Table of mean nearest-neighbour distance, ionisation energy and band gap for films with (10-10) faces

Below are the mean nearest-neighbour distance, ionisation energy and band gap of 8 films with (10-10) faces, all calculated with LDA using GPAW 26.7.0.

| crystal | crystal structure | film | mean nearest-neighbour distance (Å) | ionisation energy (eV) | band gap (eV) |
|---|---|---|---|---|---|
| Cs2ZrF6(10-10) | P-3m1 | 16.1 Å | 2.20 | 7.619 | 6.878 |
| ZnS(10-10) | wurtzite | 13.0 Å | 2.25 | 6.080 | 2.239 |
| AlP(10-10) | wurtzite | 6.7 Å | 2.29 | 5.904 | 1.722 |
| AlAs(10-10) | wurtzite | 6.9 Å | 2.39 | 5.583 | 1.525 |
| CdTe(10-10) | – | 12 Å, Te at the surface | 2.74 | 5.478 | 1.164 |
| CdSe(10-10) | – | 11 Å, Se at the surface | 2.55 | 5.793 | 1.044 |
| Cd3Te2Se(10-10) | – | 12 Å, Se at the surface | 2.66 | 5.721 | 1.038 |
| InP(10-10) | wurtzite | 14.3 Å | 2.49 | 5.268 | 0.893 |

Crystals with a higher ionisation energy mostly have a larger band gap as well. CdSe(10-10) does not follow this: its ionisation energy is higher than that of AlAs(10-10) (5.793 eV against 5.583 eV), yet its band gap is smaller (1.044 eV against 1.525 eV). At the top of the ionisation energy range is Cs2ZrF6(10-10) with 7.619 eV, and at the bottom is InP(10-10) with 5.268 eV.